Below are 7 crystals that contain chlorine. The columns give their minimum direct gaps. These values come from RPBE calculations in PySCF 2.15.1. A separate relaxation with PBEsol gave the crystal structures. Unlike the other values, the mean atomic mass is not computed. It comes from the formula alone.

```
crystal   structure  mean atomic mass (u)  minimum direct gap (eV)
In2AuCl3      P-3m1                 88.83                     1.34
TlCl      rock salt                119.91                     2.41
CsPbCl3         R3m                 89.29                     1.92
LiAgCl2      P4/mmm                 46.43                     3.86
TlCl           Cmcm                119.91                     2.39
TlCl      CsCl type                119.91                     2.04
LiBiCl6         R-3                 53.58                     0.73
```

The largest minimum direct gap belongs to LiAgCl2, with 3.86 eV. The smallest belongs to LiBiCl6, with 0.73 eV. No clear link between the minimum direct gap and the mean atomic mass appears in this table.